Below you will find 7 crystals of space group P-43m. Their minimum direct gap and longitudinal speed of sound were calculated with PBEsol, and VASP was the program used.

```
crystal   minimum direct gap (eV)  longitudinal speed of sound (km/s)
Si7Ge                        0.27                                 7.9
Si3P4                        0.39                                 7.4
AlIn3N4                      0.52                                 6.1
Al4SbAs3                     0.63                                 5.4
AlIn3P4                      1.20                                 5.3
MgBe3Te4                     1.98                                 4.3
NbCu3Te4                     1.37                                 3.2
```

One trend stands out: when the longitudinal speed of sound is higher, the minimum direct gap is in most cases smaller. Looking closely, MgBe3Te4 and NbCu3Te4 do not fit the pattern. The longitudinal speed of sound is 4.3 km/s for MgBe3Te4 and 3.2 km/s for NbCu3Te4, while the minimum direct gap is 1.98 eV for MgBe3Te4 and 1.37 eV for NbCu3Te4, so the minimum direct gap of MgBe3Te4 is larger.